For 9 crystals of three elements, the density of states near the Fermi level, maximum atomic spin moment and degree of spin polarisation near the Fermi level were calculated with WC, using GPAW, and are collected in the table that follows. It should be mentioned that the crystal structures had been relaxed with PBEsol before these values were calculated. It should be kept in mind that the mean atomic mass follows from the formula alone and is not a computed result.

```
crystal           mean atomic mass (u)  DOS within 0.2 eV of the Fermi level (states/eV per atom)  max. spin moment of an atom (μB)  degree of spin polarisation (%)
Fe2Ni5Pt (Cmmm)                   75.0                                                      0.771                             2.857                               58
Fe2NiPt (Pmmm)                    91.4                                                      0.626                             2.647                               38
TiCr3N4 (Pm-3m)                   32.5                                                      0.736                             2.215                               51
MnAl2Cu (P4/mmm)                  43.1                                                      0.451                             1.964                               19
YHfFe4 (F-43m)                    81.8                                                      0.753                             1.738                               17
ScHfFe4 (F-43m)                   74.5                                                      0.818                             1.651                               21
AlCoCu (Fmmm)                     49.8                                                      0.565                             1.201                               52
ScTiO3 (R3c)                      28.2                                                      0.444                             0.507                                9
CoNiW2 (P4/mmm)                  121.3                                                      1.209                             0.344                                0
```

On the whole, crystals with a larger maximum atomic spin moment also have a higher degree of spin polarisation near the Fermi level. The tendency does not hold in every case. Compare MnAl2Cu and AlCoCu: the former has the larger maximum atomic spin moment (1.964 μB against 1.201 μB), but its degree of spin polarisation near the Fermi level is lower (19 % against 52 %). Among these crystals, Fe2Ni5Pt has the highest degree of spin polarisation near the Fermi level and CoNiW2 the lowest.